The table below lists the defect formation energy and maximum shift of a host atom of 9 point defects in crystals that contain silicon, calculated with LDA in CP2K.

```
crystal   crystal structure                                        defect  defect formation energy (eV)  max. shift of a host atom (Å)
Si3Ge                    C2           Si-on-Ge antisite, cell of 24 atoms                         0.515                            0.0
Si2Ge                  P3m1    Si vacancy (site 3 of 8), cell of 35 atoms                         2.760                            0.4
SnGeSiC                P3m1                  Sn vacancy, cell of 35 atoms                         3.521                            0.4
Si14GeSn                 Cm  Si vacancy (site 10 of 10), cell of 31 atoms                         2.072                            1.0
Mg6SiGe2               Immm             Si interstitial, cell of 37 atoms                         2.609                            0.3
SiGe                   Imm2    Si vacancy (site 3 of 5), cell of 31 atoms                         2.991                            0.3
SiGe3Sn2               P3m1             Sn interstitial, cell of 25 atoms                         2.921                            1.6
TiSiO4                F-43m           Si-on-Ti antisite, cell of 24 atoms                         1.263                            0.1
Si3Ge4Sn               P3m1              F interstitial, cell of 33 atoms                        -2.854                            0.0
```

In general, the maximum shift of a host atom is larger where the defect formation energy is higher, with some exceptions. The tendency does not hold for the Si vacancy in SiGe and the Si vacancy in Si14GeSn: with 2.991 eV the defect formation energy of the Si vacancy in SiGe is higher than the 2.072 eV of the Si vacancy in Si14GeSn, while the maximum shift of a host atom of the Si vacancy in SiGe, 0.3 Å, is smaller than that of the Si vacancy in Si14GeSn, 1.0 Å. Of the crystals in the table, the Sn vacancy in SnGeSiC has the highest defect formation energy at 3.521 eV, and the F interstitial in Si3Ge4Sn the lowest at -2.854 eV.

Only neutral defects are considered, and the energies refer to exchange of atoms with the pure elements.